Computed maximum atomic spin moment and gap between filled and empty levels of point defects in crystals that contain tantalum

Each row is one of 8 point defects in crystals that contain tantalum. The columns hold maximum atomic spin moment and gap between filled and empty levels. The values come from HSE06 calculations run in VASP. Before these calculations, all structures had been relaxed with r2SCAN.

<table>
<tr><th>crystal</th><th>crystal structure</th><th>defect</th><th>max. spin moment of an atom (μB)</th><th>gap between filled and empty levels (eV)</th></tr>
<tr><td>Y3TaO7</td><td>Cmcm</td><td>Mo-doped, cell of 44 atoms</td><td>0.8</td><td>2.09</td></tr>
<tr><td>Ba2TaBiO6</td><td>R-3</td><td>W-doped, cell of 40 atoms</td><td>0.7</td><td>1.32</td></tr>
<tr><td>TaNbO5</td><td>P2_1/m</td><td>5% N</td><td>0.6</td><td>1.76</td></tr>
<tr><td>TaInO4</td><td>P2/c</td><td>6.25% P</td><td>0.3</td><td>1.71</td></tr>
<tr><td>LaTaO4</td><td>Cmc2_1</td><td>6.25% P</td><td>0.3</td><td>1.63</td></tr>
<tr><td>Ta2O5</td><td>Pmmn</td><td>25% Zr</td><td>0.3</td><td>0.00</td></tr>
<tr><td>YScTa2O8</td><td>P2</td><td>Li interstitial, cell of 25 atoms</td><td>0.2</td><td>0.00</td></tr>
<tr><td>Ba2LaTaO6</td><td>R-3</td><td>Ti-doped, cell of 40 atoms</td><td>0.2</td><td>0.00</td></tr>
</table>

Crystals with a larger maximum atomic spin moment mostly have a larger gap between filled and empty levels as well. W-doped Ba2TaBiO6 and TaInO4 with 6.25% P run against this tendency. The maximum atomic spin moment of W-doped Ba2TaBiO6 is larger, at 0.7 μB against 0.3 μB. Yet its gap between filled and empty levels is smaller, at 1.32 eV against 1.71 eV.